The data cover 12 crystals that contain gallium. For each one the table gives the volume per atom and formation energy. We calculated them with PBE, using VASP 6.6.1.

| crystal | structure | volume per atom (Å³) | formation energy (eV/atom) |
|---|---|---|---|
| Ga4In4Sb3As5 | P3m1 | 29.09 | -0.19 |
| AlGa5Sb3As3 | P3m1 | 26.84 | -0.23 |
| Ga4SbAs2P | Amm2 | 24.54 | -0.27 |
| AlGa6InAs8 | Pm | 24.41 | -0.34 |
| Al5Ga3As8 | P3m1 | 23.61 | -0.43 |
| AlGaSe3 | R32 | 21.71 | -0.58 |
| AlGa2P3 | C222_1 | 20.85 | -0.49 |
| Sc2AlGaAs4 | P4/mmm | 20.39 | -0.67 |
| TiVGa5 | Pmc2_1 | 16.16 | -0.30 |
| GaBP2 | Pmc2_1 | 15.84 | -0.24 |
| GaBiO3 | R3c | 12.66 | -1.49 |
| Sc8GaInN10 | P-1 | 11.54 | -1.47 |

The volume per atom is largest for Ga4In4Sb3As5 and smallest for Sc8GaInN10. The values are 29.09 Å³ and 11.54 Å³. Crystals with a higher formation energy mostly have a larger volume per atom as well. There are exceptions. One exception is GaBP2. It has a higher formation energy than Al5Ga3As8 (-0.24 eV/atom against -0.43 eV/atom), but its volume per atom is smaller (15.84 Å³ against 23.61 Å³). Mean volume per atom: 24.81 Å³ for the 6 crystals that contain arsenic, 16.46 Å³ for the others.